## Band gap, mean nearest-neighbour distance and density of crystals of space group P1 that contain oxygen

Values of band gap, mean nearest-neighbour distance and density for 8 crystals of space group P1 that contain oxygen are given below. They were calculated with the unnamed plane-wave code at the PBE level. Unlike the other columns, the mean atomic mass follows directly from the formula.

| crystal | mean atomic mass (u) | band gap (eV) | mean nearest-neighbour distance (Å) | density (g/cm³) |
|---|---|---|---|---|
| ZrW3O8 | 64.2 | 0.0 | 2.0420 | 9.88 |
| V3WO8 | 38.7 | 0.0 | 1.9599 | 6.53 |
| Ti3WO8 | 38.0 | 0.0 | 1.9740 | 6.24 |
| TiVP4O14 | 22.3 | 0.2 | 1.5763 | 2.78 |
| Sn4S3O5 | 54.3 | 0.2 | 2.1686 | 5.47 |
| Zr2HfTiO8 | 44.7 | 3.1 | 1.9958 | 6.38 |
| TaAlO4 | 45.3 | 3.6 | 1.8337 | 5.86 |
| SiO2 | 20.0 | 5.6 | 1.6271 | 1.90 |

A higher density tends to go with a smaller band gap. This is a tendency, not a strict rule. An exception: TaAlO4 has a higher density than TiVP4O14 (5.86 g/cm³ against 2.78 g/cm³), yet its band gap of 3.6 eV is larger than the 0.2 eV of TiVP4O14. Splitting the table, the 3 crystals that contain tungsten average 0.0 eV in band gap. The others average 2.5 eV. Volumes from PBE are usually slightly larger than measured. The densities are therefore slightly too low.